Calculations with PBEsol, performed in GPAW, provide the formation energy, minimum direct gap, mean nearest-neighbour distance and density of the 15 crystals of space group R3m that contain sulfur shown below.

```
crystal,formation energy (eV/atom),minimum direct gap (eV),mean nearest-neighbour distance (Å),density (g/cm³)
MgSnSeS,-0.850,0.562,2.74,4.8
InCdPS,-0.422,0.664,2.52,4.8
Sn4SeS7,-0.438,0.850,2.58,4.6
MgPbSeS,-0.910,1.017,2.76,6.2
Cs2SI3Br3,-0.956,1.057,2.88,4.6
MgGeSeS,-0.776,1.072,2.67,4.3
Ga2CS,-0.032,1.129,2.09,4.7
Zn2SeS,-0.737,1.431,2.35,4.8
AgBiS2,-0.124,1.496,2.55,6.1
AlCdPS,-0.624,1.780,2.37,3.8
Mg3CdSe3S,-1.090,2.024,2.51,3.7
ScCdPS,-0.828,2.047,2.48,3.7
BaMgSO,-1.925,2.505,2.55,4.4
Be3CdSe3S,-0.720,2.529,2.24,4.5
B2CS,-0.082,2.774,1.68,3.1
```

In most cases, a crystal with a higher density than another has the smaller minimum direct gap of the two. The tendency does not hold for AgBiS2 and Sn4SeS7: AgBiS2 has the higher density of the two, 6.1 g/cm³ against 4.6 g/cm³, but its minimum direct gap, 1.496 eV, is larger than that of Sn4SeS7, 0.850 eV.

In the case of MgPbSeS and MgSnSeS, too, the expected relation does not hold. The density of MgPbSeS is higher (6.2 g/cm³ versus 4.8 g/cm³ for MgSnSeS), but the minimum direct gap of MgPbSeS is larger (1.017 eV versus 0.562 eV). Of the crystals listed, B2CS has the largest minimum direct gap, at 2.774 eV, and MgSnSeS has the smallest, at 0.562 eV.